The table below lists the ionisation energy, electron affinity and surface energy of 9 films that contain zirconium, all calculated with PBE in Quantum ESPRESSO.

<table>
<tr><th>crystal</th><th>crystal structure</th><th>film</th><th>ionisation energy (eV)</th><th>electron affinity (eV)</th><th>surface energy (J/m²)</th></tr>
<tr><td>ZrGeO4(100)</td><td>I-4m2</td><td>3.9 Å</td><td>7.7</td><td>4.51</td><td>0.6</td></tr>
<tr><td>Zr2SiSnO8(100)</td><td>I-4m2</td><td>3.4 Å</td><td>6.6</td><td>4.31</td><td>0.8</td></tr>
<tr><td>ZrGeTe4(110)</td><td>Cmc2_1</td><td>3.8 Å</td><td>5.0</td><td>3.86</td><td>0.3</td></tr>
<tr><td>Zr2Pt2SiGe(11-20)</td><td>R3m</td><td>4.4 Å</td><td>3.9</td><td>3.83</td><td>1.8</td></tr>
<tr><td>ZrO2(100)</td><td>I4_1/amd</td><td>4.0 Å</td><td>7.1</td><td>3.07</td><td>0.7</td></tr>
<tr><td>Sr2ZrTiO6(100)</td><td>I4/m</td><td>11.4 Å</td><td>6.0</td><td>3.06</td><td>0.9</td></tr>
<tr><td>ZrSiC2(11-20)</td><td>R3m</td><td>6.6 Å</td><td>3.6</td><td>2.87</td><td>1.3</td></tr>
<tr><td>MgZrN2(11-20)</td><td>R-3m</td><td>9.7 Å</td><td>3.9</td><td>2.55</td><td>2.3</td></tr>
<tr><td>Sr2ZrHfO6(100)</td><td>I4/m</td><td>5.8 Å</td><td>5.3</td><td>1.76</td><td>1.0</td></tr>
</table>

For surface energy, the extremes are MgZrN2(11-20) (2.3 J/m²), with the highest value, and ZrGeTe4(110) (0.3 J/m²), with the lowest value. In most cases, the crystals with a higher ionisation energy show a lower surface energy. Exceptions exist. For Zr2SiSnO8(100), the ionisation energy is 6.6 eV and the surface energy 0.8 J/m², for ZrGeTe4(110) they are 5.0 eV and 0.3 J/m², so the ionisation energy of Zr2SiSnO8(100) is higher while its surface energy is higher. Splitting the table, the 5 entries that contain oxygen come out at a mean surface energy of 0.8 J/m², compared with 1.4 J/m² for the remainder.